The data cover 8 crystals of space group Cm that contain arsenic. Their lattice parameter c, formation energy, mean nearest-neighbour distance and lattice parameter b were computed in the unnamed plane-wave code at the LDA level.

```
crystal       c (Å)  formation energy (eV/atom)  mean nearest-neighbour distance (Å)  b (Å)
GaAlAs2       6.521                      -0.386                               2.4270   3.96
Ga3B3Sb5As    6.866                       0.231                               2.2867   3.91
AlGa3B2Sb5As  7.030                       0.138                               2.3573   4.01
Al2Ga3BSb5As  7.182                      -0.010                               2.4483   4.13
Al3Ga3Sb5As   7.349                      -0.152                               2.5691   4.26
AlGa2InSb3As  7.410                      -0.145                               2.5557   4.27
Al4Ga2As3P2N  8.955                      -0.457                               2.2151   3.80
Al5GaAs3P2N   8.982                      -0.486                               2.2165   3.80
```

For the 5 crystals that contain antimony, the lattice parameter b averages 4.12 Å. For all others it averages 3.85 Å. The mean nearest-neighbour distance mostly rises with the lattice parameter b. Crystals with a larger lattice parameter b usually show a larger mean nearest-neighbour distance. Against the trend, the mean nearest-neighbour distance of AlGa3B2Sb5As is smaller than that of GaAlAs2, at 2.3573 Å against 2.4270 Å. This holds although the lattice parameter b of AlGa3B2Sb5As is larger, at 4.01 Å against 3.96 Å.